## Crystals of two elements: volume per atom, band gap and effective hole mass

The following table gives the volume per atom, band gap and effective hole mass for 7 crystals of two elements. Every entry is the result of a PBEsol+D3(BJ) calculation performed with GPAW.

| crystal | structure | volume per atom (Å³) | band gap (eV) | hole mass (mₑ) |
|---|---|---|---|---|
| AlSb | wurtzite | 28.2 | 1.055 | 0.231 |
| Mg3P2 | P-3m1 | 18.5 | 1.049 | 0.306 |
| Cu2O | Pn-3m | 12.5 | 0.592 | 0.316 |
| MgSe | zinc blende | 25.4 | 2.663 | 0.496 |
| CaI2 | Pnnm | 37.6 | 3.185 | 0.609 |
| Al2S3 | R3 | 20.1 | 1.835 | 1.268 |
| HgF2 | fluorite | 14.0 | 0.944 | 2.333 |

By and large, volume per atom and band gap move in the same direction in this table. I note an exception in AlSb and MgSe. Although AlSb has a larger volume per atom (28.2 Å³) than MgSe (25.4 Å³), its band gap of 1.055 eV is smaller than the 2.663 eV found for MgSe.